The table lists the density of states near the Fermi level and distance to the site's neighbours of 11 phosphorus-doped crystals, as calculated with PBE in VASP.

```
crystal,crystal structure,defect,DOS within 0.4 eV of the Fermi level (states/eV per atom),mean distance to neighbours (Å)
Si3C,R-3m,"P-doped, cell of 32 atoms",0.18,2.34
Ta2Si3C5,R3m,"P-doped, cell of 30 atoms",0.23,2.31
NbSi2C3,R3,"P-doped, cell of 24 atoms",0.32,2.32
Cu8SbAs3,Amm2,"P-doped, cell of 24 atoms",0.32,2.56
HfWN2,P-6m2,"P-doped, cell of 36 atoms",0.35,2.51
Hf3TiN4,I4/mmm,"P-doped, cell of 32 atoms",0.37,2.42
Pd2Te2SeS,Pm,"P-doped, cell of 24 atoms",0.42,2.52
CaN2,I4/mmm,"P-doped, cell of 24 atoms",0.47,1.61
IrO2,P4_2/mnm,"P-doped, cell of 24 atoms",0.48,2.13
TiCrC2,R-3m,"P-doped, cell of 28 atoms",0.54,2.35
IrTeSe,R3,"P-doped, cell of 24 atoms",0.61,2.45
```

The distance to the site's neighbours ranges from 1.61 Å for P-doped CaN2 to 2.56 Å for P-doped Cu8SbAs3. There is no clear tendency linking the density of states near the Fermi level to the distance to the site's neighbours here. For P-doped Hf3TiN4 and P-doped IrTeSe, the distance to the site's neighbours is nearly equal (2.42 Å and 2.45 Å), while the density of states near the Fermi level differs markedly (0.37 states/eV per atom and 0.61 states/eV per atom).